**Band gap and electron affinity of films with (110) faces**

The table lists the band gap and electron affinity of 21 films with (110) faces, all calculated with HSEsol in VASP. All crystals entered the calculations in structures previously relaxed with PBE.

```
crystal	crystal structure	film	band gap (eV)	electron affinity (eV)
HgTe(110)	zinc blende	11.8 Å	0.853	4.6
BSb(110)	zinc blende	9.3 Å	0.857	4.3
AlAs(110)	zinc blende	6.1 Å	0.900	5.0
InSb(110)	zinc blende	14.1 Å	0.915	4.1
NaAgO(110)	half-Heusler	8.1 Å	1.053	3.2
InN(110)	zinc blende	8.9 Å	1.075	4.9
Ge6P2N4O3(110)	–	9 Å, P at the surface	1.208	4.9
InAs(110)	zinc blende	8.7 Å	1.348	4.0
SnS(110)	Pnma	3.8 Å	1.546	4.2
Li3Sb(110)	Fm-3m	13.9 Å	1.629	2.7
InP(110)	zinc blende	8.4 Å	1.897	3.8
CdPdO2(110)	Pmna	3.5 Å	1.911	4.6
GaCuSe2(110)	I-42d	8.0 Å	1.961	4.0
CdSe(110)	zinc blende	11.0 Å	2.004	4.3
InCuSe2(110)	I-42d	4.1 Å	2.007	4.0
ScAlN2(110)	P4/mmm	4.3 Å	2.081	2.2
LiGaTe2(110)	I-42d	9.1 Å	2.552	3.7
MgO(110)	rock salt	4.5 Å	2.593	2.9
AlCuS2(110)	I-42d	7.6 Å	2.922	3.6
KI(110)	CsCl type	9.2 Å	3.886	1.8
BaCl2(110)	fluorite	12.9 Å	5.903	1.2
```

In most pairs of crystals, the one with the larger electron affinity has the smaller band gap. CdSe(110) and NaAgO(110) go against this tendency. CdSe(110) has the larger electron affinity (4.3 eV against 3.2 eV), yet its band gap, 2.004 eV, is larger than that of NaAgO(110), 1.053 eV. At the top of the band gap range stands BaCl2(110) with 5.903 eV. At the bottom stands HgTe(110) with 0.853 eV.